Calculated mean nearest-neighbour distance, band gap, effective hole mass and density for crystals of space group Cm

We calculated mean nearest-neighbour distance, band gap, effective hole mass and density for 16 crystals of space group Cm with PBE+D3(BJ), using the unnamed plane-wave code, and put the results in the table below. Not all of these crystals are known to be makeable. Some exist only on paper, and calculations like these don't settle the question.

| crystal | mean nearest-neighbour distance (Å) | band gap (eV) | hole mass (mₑ) | density (g/cm³) |
|---|---|---|---|---|
| WMo3Se3S5 | 2.432 | 0.743 | 0.78 | 6.601 |
| ZrHf2Se4S2 | 2.597 | 0.343 | 0.32 | 6.499 |
| AlInSe2 | 2.566 | 1.165 | 0.34 | 5.213 |
| W2SeS3 | 2.427 | 0.875 | 0.68 | 8.331 |
| Zr2SeS3 | 2.571 | 0.500 | 0.54 | 4.395 |
| GaIn3TeSe3 | 2.613 | 0.312 | 0.10 | 5.467 |
| Al2GaIn3Se3S3 | 2.487 | 1.043 | 0.33 | 4.407 |
| In4TeSeS2 | 2.596 | 0.485 | 0.19 | 5.135 |
| Ga3In3TeSe5 | 2.540 | 0.433 | 0.14 | 5.365 |
| Al6Se5S | 2.417 | 1.173 | 0.46 | 3.393 |
| W2MoTe3Se3 | 2.597 | 0.707 | 1.18 | 9.127 |
| WMo3Se4S4 | 2.440 | 0.779 | 0.82 | 6.812 |
| WMo2Te3Se3 | 2.595 | 0.648 | 1.22 | 8.409 |
| Al2GaIn3Se6 | 2.564 | 1.027 | 0.31 | 5.478 |
| W4Te3Se5 | 2.583 | 0.811 | 1.02 | 9.744 |
| W2Mo2SeS7 | 2.413 | 0.793 | 0.70 | 6.754 |

Of all the crystals listed, WMo2Te3Se3 comes out with the largest effective hole mass, 1.22 mₑ, while GaIn3TeSe3 has the smallest, 0.10 mₑ. There's a general trend here: the larger the effective hole mass, the higher the density, more or less.

Al6Se5S and GaIn3TeSe3 don't follow the trend. The effective hole mass of Al6Se5S is 0.46 mₑ, that of GaIn3TeSe3 0.10 mₑ, yet Al6Se5S has the lower density: 3.393 g/cm³ against 5.467 g/cm³. Averaged over the 7 crystals that contain tungsten, effective hole mass comes to 0.91 mₑ. For all the others it's 0.30 mₑ.